# Density and volume per atom, computed for crystals of space group R3m that contain selenium

The table lists density and volume per atom for 10 crystals of space group R3m that contain selenium. All values were calculated at the PET-OMAD-S+D3(BJ) level with UPET.

```
crystal,density (g/cm³),volume per atom (Å³)
Sb2TeSeS,6.303,25.403
SbAsTe2Se,6.782,25.994
Sb2Te2Se,6.890,27.847
BiSbTe2Se,7.640,28.903
Zn7Se3S4,4.900,19.917
ScAsTe2Se,6.231,24.202
WSeS,9.297,17.556
Mo2TeSe2S,7.442,18.946
Hg2TeSe,8.245,30.600
In2SeS,5.451,25.944
```

Volume per atom and density show no clear relation in this table. Dividing the mean atomic mass (in u) by the volume per atom (in Å³) and multiplying by 1.6605 yields the density in g/cm³.